This table contains calculated mean nearest-neighbour distance and work function for 9 films with (110) faces that contain tellurium. Method: PBEsol. Code: GPAW.

| crystal | crystal structure | film | mean nearest-neighbour distance (Å) | work function (eV) |
|---|---|---|---|---|
| InPbTe2(110) | P4/mmm | 12.6 Å | 3.053 | 4.4 |
| ReMoTe2S2(110) | Imm2 | 5.0 Å | 2.450 | 4.8 |
| ScCoTe(110) | half-Heusler | 6.3 Å | 2.489 | 3.6 |
| TaTe4(110) | P4/mcc | 9.2 Å | 2.826 | 4.1 |
| PbTe(110) | rock salt | 6.9 Å | 3.134 | 4.5 |
| MnTe(110) | rock salt | 9.9 Å | 2.721 | 4.0 |
| InTe(110) | rock salt | 4.4 Å | 2.927 | 4.6 |
| SrIn2PbTe4(110) | – | 13 Å, Sr at the surface | 3.087 | 4.0 |
| Mn3Zn2Te5(110) | – | 10 Å, Zn at the surface | 2.756 | 4.3 |

Sorting by mean nearest-neighbour distance does not bring the values of work function into any recognizable order.